The table lists the effective electron mass, band gap and effective hole mass of 8 crystals of three elements, which we calculate with revPBE+D3(BJ) in VASP 6.6.1. We relax the crystal structures with PBE+D3(BJ) before these calculations.

| crystal | electron mass (mₑ) | band gap (eV) | hole mass (mₑ) |
|---|---|---|---|
| BiSbBr6 (C2) | 0.65 | 2.349 | 2.04 |
| ZnGa2S4 (R-3m) | 0.20 | 1.137 | 0.88 |
| SiGeN2 (P3m1) | 0.51 | 1.460 | 0.52 |
| ZnSnSe2 (R3m) | 0.35 | 0.511 | 0.36 |
| GaIn3S4 (P3m1) | 0.17 | 0.946 | 0.32 |
| Ga2SeS (P-6m2) | 0.17 | 1.135 | 0.31 |
| CdSbSe3 (C2/m) | 0.12 | 0.517 | 0.30 |
| Ga2TeSe (R3m) | 0.09 | 0.344 | 0.14 |

The band gap ranges from 0.344 eV for Ga2TeSe to 2.349 eV for BiSbBr6. In most cases, a larger effective hole mass goes with a larger band gap. ZnSnSe2 and Ga2SeS go against this tendency: ZnSnSe2 has the larger effective hole mass (0.36 mₑ against 0.31 mₑ), yet its band gap is smaller, 0.511 eV against 1.135 eV.